Crystals of space group R-3m that contain sulfur, calculated lattice parameter a, formation energy and density

Below are 8 crystals of space group R-3m that contain sulfur with their lattice parameter a, formation energy and density. Each value was computed in VASP at the TPSS level.

```
crystal  a (Å)  formation energy (eV/atom)  density (g/cm³)
CdPbS2   4.051                       −0.55            6.793
CsIrS2   3.753                       −0.29            6.149
KBiS2    4.142                       −0.85            4.673
KSbS2    4.057                       −0.72            3.523
KYS2     4.047                       −1.99            3.049
Ni2SeS   3.431                       −0.15            6.714
RbIrS2   3.731                       −0.33            5.595
Cd2SeS   3.957                       −0.52            6.355
```

Of all entries, KBiS2 shows the largest lattice parameter a, 4.142 Å. At the other end is Ni2SeS, with 3.431 Å. A higher formation energy usually goes with a smaller lattice parameter a in this table.

Compare KSbS2 and KYS2. KSbS2 has the higher formation energy, −0.72 eV/atom against −1.99 eV/atom. Its lattice parameter a, 4.057 Å, is still larger than the 4.047 Å of KYS2. Split the table by whether the crystals contain potassium. The 3 that do have a mean lattice parameter a of 4.082 Å. The others have 3.785 Å.